### Computed change in volume per atom, gap between filled and empty levels and distance to the site's neighbours for point defects in crystals that contain niobium

Table 1 lists the change in volume per atom, gap between filled and empty levels and distance to the site's neighbours of 14 point defects in crystals that contain niobium. I calculated all values with PBEsol in the unnamed code.

| crystal | crystal structure | defect | change in volume (%) | gap between filled and empty levels (eV) | mean distance to neighbours (Å) |
|---|---|---|---|---|---|
| NbVO5 | Cc | 5% N | 0.50 | 0.675 | 1.83 |
| Ba3Nb2O8 | R-3m | Ta-doped, cell of 26 atoms | 0.09 | 4.546 | 1.85 |
| TaNbAl2O8 | Cm | Ge-doped, cell of 36 atoms | 0.67 | 0.022 | 1.91 |
| ScNbO4 | P2/c | V-doped, cell of 48 atoms | −1.05 | 2.652 | 1.92 |
| Nb2O5 | C2/c | 8.33% V | −1.19 | 2.229 | 1.92 |
| NbBiO4 | Pnna | Ge-doped, cell of 48 atoms | −0.37 | 0.597 | 1.93 |
| LiNbO3 | R3c | F-doped, cell of 40 atoms | 0.69 | 0.000 | 2.21 |
| TaNbN2 | Cmc2_1 | Mo-doped, cell of 32 atoms | −0.50 | 0.000 | 2.21 |
| NbN | I4_1md | Hf-doped, cell of 36 atoms | 0.39 | 0.000 | 2.25 |
| LiNbO2 | P6_3/mmc | 6.25% Se | 6.20 | 1.505 | 2.38 |
| Mg3Nb6O11 | P-3m1 | As-doped, cell of 40 atoms | 3.22 | 0.000 | 2.50 |
| K2NbSbO6 | Pmm2 | Na-doped, cell of 40 atoms | −0.45 | 0.754 | 2.79 |
| KNbO3 | Amm2 | Ba-doped, cell of 30 atoms | −0.20 | 0.000 | 2.81 |
| NbTl3S4 | I-43m | 16.7% Hg | −3.12 | 0.000 | 2.87 |

Across this set, the change in volume per atom does not follow the gap between filled and empty levels in any clear way. The calculated change in volume per atom is smallest for NbTl3S4 with 16.7% Hg, with −3.12 %, and largest for LiNbO2 with 6.25% Se, with 6.20 %.